# Summary of Young's modulus and mean nearest-neighbour distance for crystals of space group R3m

The Young's modulus and mean nearest-neighbour distance of 9 crystals of space group R3m were calculated with UPET at the PET-OMat-S level and are collected in the table.

| crystal | Young's modulus (GPa) | mean nearest-neighbour distance (Å) |
|---|---|---|
| Li4CuAgBi2 | 39.2 | 2.8455 |
| ZnCd3Te3Se | 39.8 | 2.7310 |
| NiSnAs2 | 41.4 | 2.4136 |
| Al2In3Sb4As | 54.8 | 2.7303 |
| Al5Sb4As | 73.7 | 2.6294 |
| Al2B3Sb5 | 92.3 | 2.3906 |
| VAlC2 | 150.8 | 1.9089 |
| Ga4InN5 | 227.3 | 1.9778 |
| Al3Ga4N7 | 281.8 | 1.9271 |

The mean nearest-neighbour distance generally runs against the Young's modulus: where one is higher, the other is usually smaller. Not every pair fits. Al2In3Sb4As has a Young's modulus of 54.8 GPa and NiSnAs2 one of 41.4 GPa, yet the mean nearest-neighbour distance of Al2In3Sb4As (2.7303 Å) is larger than that of NiSnAs2 (2.4136 Å).

Of these crystals, Al3Ga4N7 has the highest Young's modulus, at 281.8 GPa, whilst Li4CuAgBi2 has the lowest Young's modulus, at 39.2 GPa. Averaged over the 3 crystals that contain arsenic, the Young's modulus is 56.6 GPa. For the others it is 138.5 GPa.

These calculations say nothing about whether every crystal here can be made, and some are known only on paper.